This table contains density of states near the Fermi level and change in volume per atom of 14 point defects in crystals that contain barium, computed at the PBE level with the unnamed plane-wave code.

```
crystal       crystal structure                      defect  DOS within 0.4 eV of the Fermi level (states/eV per atom)  change in volume (%)
BaSrRu2O6                  Amm2  Cl-doped, cell of 30 atoms                                                       0.57                  4.34
BaSrSi4                   P-3m1  Bi-doped, cell of 24 atoms                                                       0.28                  3.94
BaZnCuAs2                 I-4m2  Hf-doped, cell of 25 atoms                                                       0.30                  2.11
BaSrPd4As4                 C2/m  Sb-doped, cell of 30 atoms                                                       0.45                  1.58
BaPd2BiSb                  Pmm2                    12.5% Au                                                       0.50                  0.98
Ba3Ti2TaO9                P-3m1   F-doped, cell of 30 atoms                                                       0.27                  0.96
Ba2Hg3Pd7O14               C2/m  Pt-doped, cell of 26 atoms                                                       0.20                  0.69
Ba2ZrNbO6                P4/mmm   N-doped, cell of 40 atoms                                                       0.18                  0.10
BaCaCd4Sb4                 P2/m                      25% Ga                                                       0.20                 -0.86
Ba2YCu3O8                P4/mmm  La-doped, cell of 28 atoms                                                       0.39                 -1.05
BaSr                  CsCl type  Na-doped, cell of 32 atoms                                                       1.48                 -1.09
BaPd2As2                 I4/mmm  Sr-doped, cell of 25 atoms                                                       0.49                 -1.32
BaBiO3                     C2/m                     16.7% N                                                       0.19                 -2.13
BaSc4Si3                 P4/mmm                      25% Mn                                                       0.77                 -5.09
```

Across the table, the density of states near the Fermi level shows no clear dependence on the change in volume per atom. The mean change in volume per atom is 2.19 % for the 4 crystals that contain strontium and -0.56 % for all others.